**Computed band gap and ionisation energy of films with (110) faces that contain nitrogen**

This table holds band gap and ionisation energy of 14 films with (110) faces that contain nitrogen. None of it is measured. I calculated everything with PBE in SIESTA 5.4.2.

```
crystal,crystal structure,film,band gap (eV),ionisation energy (eV)
LiAgSi4N6(110),–,"9 Å, Ag at the surface",2.1,4.528
NaGe2N3(110),Cmc2_1,15.1 Å,2.0,4.415
YScInN3(110),I4mm,7.1 Å,0.8,3.511
InN(110),zinc blende,10.6 Å,0.5,5.169
BN(110),zinc blende,16.6 Å,2.5,6.727
Al2Ga2PN3(110),Fmm2,11.9 Å,0.9,4.400
AlN(110),rock salt,8.6 Å,1.0,4.455
ScN(110),rock salt,9.6 Å,0.5,3.016
LaYSc2In2N6(110),–,"10 Å, La at the surface",0.5,2.662
LiSi2N3(110),–,"9 Å, Li at the surface",3.6,5.465
YSc2GaIn2N6(110),–,"10 Å, Ga at the surface",0.4,4.448
Ge2N2O(110),Imm2,8.8 Å,1.7,6.701
BeSiN2(110),I-42d,10.1 Å,2.3,6.148
Sc2Al2InN5(110),C2/m,8.8 Å,0.7,3.174
```

Crystals with a larger band gap mostly have a higher ionisation energy too. Compare NaGe2N3(110) and InN(110). The band gap of NaGe2N3(110) is larger (2.0 eV against 0.5 eV), but its ionisation energy, 4.415 eV, is lower than that of InN(110), 5.169 eV. The ionisation energy is highest for BN(110), with 6.727 eV, and lowest for LaYSc2In2N6(110), with 2.662 eV. The 5 crystals that contain scandium have a mean ionisation energy of 3.362 eV. The others average 5.334 eV.